**Computed effective hole mass and band gap of some crystals of space group R3**

Using GPAW 26.7.0, the effective hole mass and band gap of 6 crystals of space group R3 were calculated with GLLB-SC. The results are set out in the table below. The crystal structures had been relaxed beforehand with another method, PBE+D3(BJ). The column for mean atomic mass is included for comparison. It is fixed by the formula rather than obtained from the calculations.

| crystal | hole mass (mₑ) | mean atomic mass (u) | band gap (eV) |
|---|---|---|---|
| Zr2TiSe3S3 | 0.301 | 62.60 | 0.61 |
| YBiI6 | 2.496 | 132.41 | 4.51 |
| YScCl6 | 1.536 | 43.32 | 6.71 |
| ZnGeBr6 | 1.177 | 77.18 | 2.54 |
| Sn3Se5S | 0.711 | 87.01 | 1.08 |
| ZrZnI6 | 0.686 | 114.75 | 2.44 |

There is a tendency for band gap and effective hole mass to go together: a larger band gap generally comes with a larger effective hole mass. Compare YScCl6 with YBiI6. The band gap of YScCl6 is 6.71 eV, that of YBiI6 4.51 eV, and yet the effective hole mass of YScCl6 (1.536 mₑ) is smaller than that of YBiI6 (2.496 mₑ). The largest band gap in the table belongs to YScCl6, at 6.71 eV, and the smallest to Zr2TiSe3S3, at 0.61 eV.